For 8 films that contain cadmium, the minimum direct gap, ionisation energy and electron affinity were calculated with PBEsol+D3(BJ) in GPAW and are given in the table. All structures had been relaxed with PBEsol before the values were calculated.

| crystal | crystal structure | film | minimum direct gap (eV) | ionisation energy (eV) | electron affinity (eV) |
|---|---|---|---|---|---|
| ZnCd2SeS2(010) | Imm2 | 12.1 Å | 1.5 | 5.78 | 4.307 |
| ZnBe3Cd2Te3Se3(10-10) | P31m | 18.3 Å | 1.6 | 5.37 | 3.786 |
| Cd2As2SeO6(110) | – | 11 Å, Se at the surface | 1.6 | 6.22 | 4.630 |
| ZnCdSeS(11-20) | R3m | 8.1 Å | 1.7 | 5.88 | 4.130 |
| Cd2As2SO6(110) | – | 11 Å, S at the surface | 1.9 | 6.72 | 4.897 |
| MgCdTeS(11-20) | P3m1 | 8.6 Å | 1.9 | 5.92 | 3.996 |
| MgCdSe2(010) | Pmn2_1 | 8.5 Å | 2.1 | 6.22 | 4.106 |
| Cd2As2O7(110) | – | 11 Å, O at the surface | 2.1 | 7.15 | 5.260 |

For the 3 crystals that contain zinc, the minimum direct gap averages 1.6 eV. The remaining crystals average 1.9 eV. Crystals with a higher ionisation energy tend to have a larger minimum direct gap as well. This does not hold for Cd2As2SeO6(110) and ZnCdSeS(11-20). The ionisation energy of Cd2As2SeO6(110) is higher, 6.22 eV against 5.88 eV, while its minimum direct gap is smaller, 1.6 eV against 1.7 eV.